Maximum gap near the Fermi level and change in volume per atom in point defects in crystals that contain silicon

The table lists the calculated maximum gap near the Fermi level and change in volume per atom of 13 point defects in crystals that contain silicon, obtained with PBE in GPAW.

| crystal | crystal structure | defect | max. gap near the Fermi level (eV) | change in volume (%) |
|---|---|---|---|---|
| Si7Ge3 | Imm2 | Al-doped, cell of 30 atoms | 0.5 | 0.410 |
| SiC | P6_3mc | Al-doped, cell of 32 atoms | 2.0 | 1.024 |
| Si7Ge | P-43m | 12.5% Ga | 0.4 | 0.088 |
| SiGeN2O | Cm | F-doped, cell of 30 atoms | 2.4 | 1.595 |
| BaAlSiH | P3m1 | Zn-doped, +0.5% biaxial strain in the (0001) plane, cell of 36 atoms | 0.7 | -0.314 |
| Hf2SiGeO8 | I-4 | Ta-doped, cell of 24 atoms | 3.5 | -0.812 |
| Si5SnC6 | P3m1 | 5.56% N | 1.5 | -0.577 |
| SiGe | P2_1/m | 6.25% Ga, −1.2% biaxial strain in the (001) plane | 0.3 | 0.322 |
| Si2GeN4 | Pm | Sn-doped, cell of 28 atoms | 2.9 | 3.992 |
| Si4Ge | Cm | 16.7% Ga | 0.5 | 0.198 |
| Si2GeC | I-42d | As-doped, cell of 32 atoms | 0.2 | -0.399 |
| Mg2SiSnN4 | I-4 | Sb-doped, cell of 32 atoms | 1.5 | 4.251 |
| Si3Ge5 | P3m1 | Bi-doped, cell of 72 atoms | 0.2 | 1.242 |

The table shows no clear relation between change in volume per atom and maximum gap near the Fermi level. For the 3 crystals that contain nitrogen, the mean maximum gap near the Fermi level is 2.3 eV, against 1.0 eV for the others.